## Computed elastic constant C11, minimum optical phonon frequency and shear modulus of crystals of space group P-62m

For 11 crystals of space group P-62m, the elastic constant C11, minimum optical phonon frequency and shear modulus given here were obtained from calculations with PBEsol, performed in the unnamed plane-wave code.

| crystal | C11 (GPa) | min. optical phonon at Γ (cm⁻¹) | shear modulus (GPa) |
|---|---|---|---|
| TaMoSi | 413.22 | 92.25 | 129.43 |
| TaPdSi | 355.08 | 79.07 | 105.37 |
| TiTaSi | 317.90 | 101.57 | 99.26 |
| HfTiSi | 281.74 | 119.82 | 94.37 |
| Ti3Ta3SiGe2 | 300.78 | 92.30 | 92.94 |
| Sc3Al3Ga2Pt | 197.95 | 115.60 | 78.96 |
| Zr3Al3Cu2Pd | 220.24 | 131.77 | 73.33 |
| Sc3Al3Ga2Ru | 180.56 | 134.51 | 67.84 |
| ZrHfSn | 201.30 | 68.43 | 56.40 |
| Ca3Ag3SbAs2 | 113.37 | 64.32 | 39.42 |
| SrLiP | 73.96 | 99.01 | 31.72 |

Crystals with a higher shear modulus generally have a higher elastic constant C11 as well, although the relation is not strict. One deviation concerns HfTiSi and Ti3Ta3SiGe2. The shear modulus is higher for HfTiSi, at 94.37 GPa against 92.94 GPa, but the elastic constant C11 of HfTiSi, 281.74 GPa, is lower than that of Ti3Ta3SiGe2, 300.78 GPa. A comparison of averages gives a mean elastic constant C11 of 333.74 GPa for the 5 crystals that contain silicon, against 164.56 GPa for all other entries. The highest elastic constant C11 in the table belongs to TaMoSi, with 413.22 GPa. The lowest elastic constant C11 is that of SrLiP, with 73.96 GPa.